UPET 0.3.1 calculations at the PET-OMat-S level supplied the transverse speed of sound and isotopically pure lattice thermal conductivity at 300 K of the 18 crystals that contain cadmium collected here. Calculations of this kind do not show whether all of these crystals can be made. Some of them exist only on paper.

```
crystal	transverse speed of sound (km/s)	lattice thermal conductivity at 300 K, single isotopes (W/(m K))
MgZnCd2O4 (Amm2)	2.407	17.6
Al4CdAs4S (R3m)	3.008	17.0
CdPbP2 (I-42d)	1.928	13.1
CdSe (zinc blende)	1.712	10.7
AlInCdO4 (R3m)	2.700	9.3
CdAl2O4 (spinel)	3.796	9.0
Mg2ZnCdS4 (P3m1)	2.546	8.3
Mg2ZnCdO4 (R-3m)	3.562	5.7
MgCd2Te3 (I-4m2)	1.603	4.9
ZnCd3Te2Se2 (P3m1)	1.718	4.7
Mg2ZnCdTe4 (P3m1)	1.752	4.2
MgCd3Te2Se2 (P3m1)	1.672	4.1
MgCd5Te4Se2 (P3m1)	1.608	3.2
Cd5TeSeS3 (R3m)	1.761	3.1
CdHgS2 (P3m1)	1.669	2.4
Zn2Cd2Te3Se (P3m1)	1.705	1.7
HgCdTe2 (P-4m2)	1.452	1.6
CdHg2S3 (Imm2)	1.655	1.3
```

Crystals with a higher isotopically pure lattice thermal conductivity at 300 K tend to have a higher transverse speed of sound as well. One pair that goes against it is MgZnCd2O4 and CdAl2O4. Although MgZnCd2O4 has the higher isotopically pure lattice thermal conductivity at 300 K, 17.6 W/(m K) compared with 9.0 W/(m K), its transverse speed of sound of 2.407 km/s is lower than the 3.796 km/s of CdAl2O4. At the top stands MgZnCd2O4, whose isotopically pure lattice thermal conductivity at 300 K of 17.6 W/(m K) is the highest in the table. At the other end lies CdHg2S3, at 1.3 W/(m K).